**Computed values: minimum direct gap and volume per atom of crystals of three elements**

The table lists the minimum direct gap and volume per atom of 10 crystals of three elements. All values were calculated with HSE06 in the unnamed plane-wave code.

| crystal | structure | minimum direct gap (eV) | volume per atom (Å³) |
|---|---|---|---|
| GaAlSb2 | I-42d | 1.493 | 29.15 |
| BaTiS4 | C2/c | 2.467 | 27.87 |
| Mg2CdSe3 | Cc | 2.824 | 27.20 |
| Ba4SrO5 | I4/m | 3.470 | 20.34 |
| LuAuO2 | P6_3/mmc | 3.579 | 15.79 |
| SrSnO3 | R-3c | 3.692 | 13.20 |
| Sr2TiO4 | I4/mmm | 3.758 | 13.50 |
| LuSbO4 | I4_1/a | 4.322 | 12.13 |
| MgV2O6 | C2/m | 4.466 | 13.23 |
| SrZrO3 | R-3c | 5.411 | 13.85 |

The minimum direct gap ranges from 1.493 eV for GaAlSb2 to 5.411 eV for SrZrO3. In most pairs of crystals, the one with the larger minimum direct gap has the smaller volume per atom. Check SrZrO3 and SrSnO3 for yourself. SrZrO3 has the larger minimum direct gap (5.411 eV, against 3.692 eV for SrSnO3), yet its volume per atom (13.85 Å³) is larger than that of SrSnO3 (13.20 Å³).